For 11 crystals that contain aluminium, heat capacity at 300 K, linear thermal expansion coefficient at 300 K, elastic constant C33 and Grüneisen parameter were calculated with PET-OMAD-S in UPET, and the table gives the results.

| crystal | isobaric heat capacity at 300 K (J/(K·mol of atoms)) | linear thermal expansion at 300 K (×10⁻⁶/K) | C33 (GPa) | Grüneisen parameter at 300 K |
|---|---|---|---|---|
| GaAlN2 (R-3m) | 19 | 8.2 | 572 | 1.8 |
| TiAlN2 (P4/mmm) | 18 | 5.5 | 391 | 1.1 |
| AlBPN (P3m1) | 16 | 3.4 | 385 | 0.7 |
| GaAl3N4 (I-42m) | 16 | 3.2 | 279 | 0.7 |
| Al2GaSb2P (P3m1) | 23 | 4.2 | 114 | 0.5 |
| Al3InP4 (P-4m2) | 21 | 3.2 | 111 | 0.5 |
| GaAl3As4 (I-42m) | 22 | 4.0 | 99 | 0.5 |
| AlCuSe2 (I-42d) | 23 | 6.8 | 91 | 0.8 |
| AlIn3As4 (I-42m) | 23 | 4.4 | 79 | 0.5 |
| ZnAlInSe4 (I-4) | 24 | 10.6 | 53 | 0.7 |
| AlPS4 (I-4) | 21 | 15.5 | 39 | 0.7 |

The elastic constant C33 is highest for GaAlN2 and lowest for AlPS4. Broadly, heat capacity at 300 K falls as elastic constant C33 rises. The tendency fails for Al2GaSb2P and AlPS4: elastic constant C33 114 GPa against 39 GPa, heat capacity at 300 K 23 J/(K·mol of atoms) against 21 J/(K·mol of atoms). The crystal with the higher elastic constant C33, Al2GaSb2P, has the higher heat capacity at 300 K. Mean elastic constant C33: 407 GPa for the 4 crystals that contain nitrogen, 84 GPa for the others.